### Computed minimum direct gap, electron affinity and ionisation energy across films with (001) faces

The table lists minimum direct gap, electron affinity and ionisation energy for 9 films with (001) faces. All values were calculated with PBE in CP2K. Before these calculations, the crystal structures had been relaxed with another method, PBEsol.

<table>
<tr><th>crystal</th><th>crystal structure</th><th>film</th><th>minimum direct gap (eV)</th><th>electron affinity (eV)</th><th>ionisation energy (eV)</th></tr>
<tr><td>ZrGeO4(001)</td><td>I4_1/a</td><td>5.3 Å</td><td>3.79</td><td>3.7</td><td>7.38</td></tr>
<tr><td>LaScO3(001)</td><td>Pnma</td><td>8.5 Å</td><td>3.65</td><td>2.0</td><td>5.62</td></tr>
<tr><td>Zn2Te3O8(001)</td><td>C2/c</td><td>11.5 Å</td><td>3.26</td><td>2.5</td><td>5.79</td></tr>
<tr><td>Hf3SnO8(001)</td><td>Immm</td><td>10.2 Å</td><td>1.82</td><td>5.3</td><td>7.07</td></tr>
<tr><td>ZrSeO(001)</td><td>P2_13</td><td>11.6 Å</td><td>1.60</td><td>3.0</td><td>4.50</td></tr>
<tr><td>ZrS2(001)</td><td>P2_1/c</td><td>9.3 Å</td><td>1.23</td><td>4.4</td><td>5.44</td></tr>
<tr><td>SnS2(001)</td><td>Fd-3m</td><td>7.8 Å</td><td>1.04</td><td>5.0</td><td>6.03</td></tr>
<tr><td>Si(001)</td><td>diamond</td><td>16.3 Å, H-capped</td><td>0.97</td><td>3.9</td><td>4.88</td></tr>
<tr><td>SiGeO4(001)</td><td>P-42_1m</td><td>16.7 Å</td><td>0.93</td><td>5.4</td><td>6.28</td></tr>
</table>

In most cases, the electron affinity is smaller when the minimum direct gap is larger. This is a tendency, not a law. One exception is Hf3SnO8(001) compared with Si(001). The minimum direct gap of Hf3SnO8(001) is larger (1.82 eV against 0.97 eV). Its electron affinity, 5.3 eV, is still larger than the 3.9 eV of Si(001). Compare the two ends. ZrGeO4(001) shows the largest minimum direct gap, 3.79 eV. SiGeO4(001) shows the smallest minimum direct gap, 0.93 eV. The 6 crystals that contain oxygen have a mean minimum direct gap of 2.51 eV. The others average 1.08 eV.